Work function and mean nearest-neighbour distance of films with (001) faces

The following values of the work function and mean nearest-neighbour distance refer to 21 films with (001) faces and were obtained from PBE calculations performed with the unnamed plane-wave code.

```
crystal         crystal structure                     film  work function (eV)  mean nearest-neighbour distance (Å)
Mn2SiGe(001)                 P2_1                   13.8 Å                 4.3                               2.3428
CuAuPd(001)                     –  12 Å, Cu at the surface                 4.4                               2.6589
WGe(001)                    P2_13                    5.0 Å                 4.5                               2.5343
Ni3Pt2(001)                  C2/m                    8.4 Å                 4.8                               2.5188
YbS(001)                rock salt                   11.3 Å                 2.6                               2.7505
Fe3Ni4(001)                  C2/m                   17.4 Å                 4.6                               2.4596
RuW2Mo(001)                     –   9 Å, Ru at the surface                 4.7                               2.6310
Fe3Ni2(001)                  C2/m                    5.5 Å                 4.6                               2.4334
TeS2(001)                       –   10 Å, S at the surface                 6.3                               2.5811
IrWO4(001)                 P2_1/c                    7.8 Å                 5.3                               1.8968
Ni(001)                       fcc                    5.3 Å                 4.9                               2.4503
HfNbO4(001)                I4_1/a                    7.8 Å                 3.6                               1.9673
MnCr2Te6(001)                   –   8 Å, Cr at the surface                 4.9                               2.6280
TiSiGe(001)                  C2/c                    6.5 Å                 3.9                               2.5672
FeNi2(001)                 I4/mmm                   21.2 Å                 4.5                               2.4888
Al2Co(001)                 I4/mmm                   16.6 Å                 3.0                               2.5000
Ta2C(001)                   Fd-3m                    6.6 Å                 4.1                               2.1580
AlIn6(001)                   C2/m                    9.4 Å                 3.9                               3.1779
HfC(001)                rock salt                   13.9 Å                 4.1                               2.2788
Mo3Ge4As2(001)                  –  12 Å, As at the surface                 4.7                               2.7107
FeSb2(001)                   Pnnm                    5.0 Å                 4.1                               2.4470
```

The mean nearest-neighbour distance does not appear to follow the work function in any systematic way for the crystals listed here. Among the crystals listed, TeS2(001) has the largest work function, at 6.3 eV, and YbS(001) the smallest, at 2.6 eV.